Band gap and bulk modulus of crystals of space group P-43m that contain tin

For 7 crystals of space group P-43m that contain tin, we calculated the band gap and bulk modulus with PBE in Quantum ESPRESSO, and the results are collected in the table below. The column of mean atomic masses follows from the composition alone and required no calculation.

```
crystal     mean atomic mass (u)  band gap (eV)  bulk modulus (GPa)
Si3SnC4                    31.38           1.76                 186
SiSn3C4                    54.03           1.63                 143
SnC7                       25.35           1.43                 266
V4Co4Si3Sn                 53.54           0.51                 180
Si7Sn                      39.41           0.21                  79
SiSn7                     107.38           0.00                  40
Si3Sn5                     84.73           0.00                  49
```

There is a clear tendency for the bulk modulus to be higher in crystals whose band gap is larger. One departure from this trend involves Si3SnC4 and SnC7: although the band gap of Si3SnC4 is larger (1.76 eV versus 1.43 eV), its bulk modulus, 186 GPa, is lower than that of SnC7, 266 GPa. The 3 crystals that contain carbon have a mean band gap of 1.61 eV, compared with 0.18 eV for the rest.

As is usual for PBE, the calculated band gaps tend to be smaller than those measured.